Take 12 crystals of three elements. Their transverse speed of sound and elastic constant C11, as listed below, were obtained from PET-OMat-S calculations in UPET. The mean atomic mass needs no calculation of this kind. You can read it off the formula.

| crystal | structure | mean atomic mass (u) | transverse speed of sound (km/s) | C11 (GPa) |
|---|---|---|---|---|
| Rb2WBr6 | Fm-3m | 93 | 0.994 | 13 |
| TiPdTe4 | P-3m1 | 111 | 1.321 | 64 |
| LuPtBi | half-Heusler | 193 | 1.834 | 145 |
| Al2TeS | R-3m | 53 | 2.437 | 92 |
| Mn6AlSn | P-6m2 | 59 | 2.738 | 167 |
| Mn4Co3Pd | P4/mmm | 63 | 3.007 | 250 |
| FeCo3Ni2 | P3m1 | 58 | 3.048 | 279 |
| MnCo2Ni | P4mm | 58 | 3.197 | 248 |
| FeCo4Ni3 | P-4m2 | 58 | 3.227 | 254 |
| TiCrN | P3m1 | 38 | 3.911 | 387 |
| Ga3AlN4 | P-43m | 37 | 4.569 | 263 |
| W2MoO9 | P4/mmm | 51 | 4.686 | 572 |

In the table, W2MoO9 has the highest elastic constant C11. That value is 572 GPa. At the other end sits Rb2WBr6, with 13 GPa. The transverse speed of sound and the elastic constant C11 tend to move together. A higher transverse speed of sound usually comes with a higher elastic constant C11. There can be exceptions. Not every pair follows this. For FeCo4Ni3, the transverse speed of sound is 3.227 km/s, above the 3.048 km/s of FeCo3Ni2. But the elastic constant C11 of FeCo4Ni3 is 254 GPa, which is lower than the 279 GPa of FeCo3Ni2.